### Table of formation energy, mean nearest-neighbour distance and Young's modulus for crystals of space group Pmm2 that contain arsenic

The values below were calculated, not measured. They cover formation energy, mean nearest-neighbour distance and Young's modulus for 13 crystals of space group Pmm2 that contain arsenic and were obtained with PET-OMat-S in UPET.

```
crystal       formation energy (eV/atom)  mean nearest-neighbour distance (Å)  Young's modulus (GPa)
AlBAsN                            −0.206                                1.824                 130.19
Ga6As4PN                          −0.273                                2.287                 106.68
GaBSbAs                            0.178                                2.306                  99.85
AlBSbAs                            0.161                                2.311                 106.21
Cu3AsP                             0.081                                2.326                  51.89
Al4SbAsP2                         −0.430                                2.453                  97.32
In2Au2SbAs2P                       0.028                                2.521                  16.85
CaMgAsCl                          −1.305                                2.654                  56.64
GaInBiAs                          −0.069                                2.659                  48.26
Ga2In2Sb3As                       −0.137                                2.690                  57.43
CaMgAsBr                          −1.078                                2.706                  17.97
CaMgAsI                           −0.917                                2.760                  13.93
SrCaAsI                           −1.172                                2.963                   9.66
```

In Young's modulus, the table spanned 9.66 GPa (SrCaAsI) to 130.19 GPa (AlBAsN). In most pairs of crystals, the one with the higher Young's modulus had the smaller mean nearest-neighbour distance. The comparison of Ga2In2Sb3As with In2Au2SbAs2P ran the other way. With 57.43 GPa against 16.85 GPa, Ga2In2Sb3As had the higher Young's modulus, yet its mean nearest-neighbour distance of 2.690 Å was larger than the 2.521 Å of In2Au2SbAs2P. Going down the group in CaMgAsCl 56.64 GPa, CaMgAsBr 17.97 GPa, CaMgAsI 13.93 GPa, the Young's modulus decreased at every step. The 3 crystals that contain boron had a mean Young's modulus of 112.08 GPa, the others one of 47.66 GPa.